### Calculated net spin moment per atom, band gap and formation energy for crystals that contain lithium

I ran PBE calculations in Quantum ESPRESSO on 11 crystals that contain lithium to get their net spin moment per atom, band gap and formation energy. The table gives the results. The column with mean atomic mass is taken from the formula, not from any calculation.

| crystal | mean atomic mass (u) | net moment per atom (μB) | band gap (eV) | formation energy (eV/atom) |
|---|---|---|---|---|
| Li3FeN2 (Ibam) | 17 | 0.164 | 0.00 | -0.40 |
| Li3CuF6 (R-3) | 20 | 0.200 | 0.89 | -2.34 |
| Li5V4O8 (F-43m) | 22 | 0.526 | 0.00 | -2.06 |
| LiMnF3 (R-3) | 24 | 1.000 | 2.63 | -2.64 |
| LiMoP2O8 (P2_1/c) | 24 | 0.083 | 0.22 | -2.08 |
| LiV2O4 (P2_1/m) | 25 | 0.429 | 0.00 | -2.28 |
| LiMnFeO4 (Imma) | 26 | 0.856 | 0.00 | -1.65 |
| LiNiAsO4 (I-4) | 29 | 0.286 | 0.00 | -1.19 |
| Na2LiOs2O6 (R-3) | 48 | 0.068 | 0.00 | -1.27 |
| LiFe3Co3SiGe3 (R3m) | 54 | 0.540 | 0.00 | -0.22 |
| Rb2LiOs2O6 (R-3) | 59 | 0.093 | 0.00 | -1.22 |

Of all entries, LiFe3Co3SiGe3 comes out with the highest formation energy (-0.22 eV/atom), while LiMnF3 has the lowest (-2.64 eV/atom). Where the band gap is larger, the formation energy tends to be lower, with some exceptions. An exception I find is LiMoP2O8, whose band gap (0.22 eV) is larger than that of LiV2O4 (0.00 eV) while its formation energy (-2.08 eV/atom) is higher than that of LiV2O4 (-2.28 eV/atom). I get a mean formation energy of -0.76 eV/atom for the 3 crystals that contain iron and -1.89 eV/atom for the remaining ones.